The band gaps shown below were not measured but calculated, with LDA in FLEUR, for 9 crystals that contain bismuth. The geometry of each crystal was taken from a previous relaxation, which used r2SCAN+D3(BJ) as its method. The mean atomic mass is listed only for comparison, since it can be found from the formula without any calculation. Keep in mind that LDA tends to give band gaps that are smaller than those found in measurements.

| crystal | mean atomic mass (u) | band gap (eV) |
|---|---|---|
| BiSbS3 (Cm) | 85.38 | 0.74 |
| AgBiPCl (R3m) | 95.82 | 0.44 |
| SiBiTe3 (P-31m) | 123.97 | 0.67 |
| Bi5AsTe5Se4 (P3m1) | 138.25 | 0.15 |
| Bi5SbTe5Se4 (P3m1) | 141.37 | 0.32 |
| BiSe (P-3m1) | 143.98 | 0.00 |
| Bi4Te3Se3 (C2/m) | 145.56 | 0.21 |
| Lu2Bi2AsCl (P3m1) | 146.38 | 0.00 |
| BiI (rock salt) | 167.94 | 0.00 |

Bi5SbTe5Se4 and BiSe are close in mean atomic mass, at 141.37 u and 143.98 u, but they differ clearly in band gap, which is 0.32 eV for Bi5SbTe5Se4 and 0.00 eV for BiSe. In most cases, the crystal with the higher mean atomic mass of a pair is also the one whose band gap is smaller, so one property tends to fall as the other rises. The comparison of SiBiTe3 with AgBiPCl goes against the trend. Although SiBiTe3 has the higher mean atomic mass of the two, 123.97 u rather than 95.82 u, its band gap is larger: 0.67 eV against 0.44 eV.